For 7 films with (11-20) faces, the density of states near the Fermi level and work function were calculated with revPBE using SIESTA, and the results are given below. Before these calculations, all structures had been relaxed with PBE.

| crystal | crystal structure | film | DOS within 0.2 eV of the Fermi level (states/eV per atom) | work function (eV) |
|---|---|---|---|---|
| BaCaGa4P4(11-20) | P-3m1 | 5.9 Å | 0.4 | 3.46 |
| HfCdAu2Sn2(11-20) | R3m | 9.2 Å | 0.5 | 4.08 |
| Al4CuRu(11-20) | R-3m | 4.1 Å | 0.8 | 4.03 |
| FePd(11-20) | R-3m | 9.5 Å | 0.9 | 3.98 |
| CoPtSeO(11-20) | R3m | 4.7 Å | 1.0 | 4.64 |
| CoAg(11-20) | R-3m | 9.5 Å | 1.1 | 3.73 |
| TaNbMo3(11-20) | R3m | 4.5 Å | 1.3 | 4.03 |

Here the work function shows no consistent relation to the density of states near the Fermi level. Of all entries, CoPtSeO(11-20) has the largest work function (4.64 eV) and BaCaGa4P4(11-20) the smallest (3.46 eV).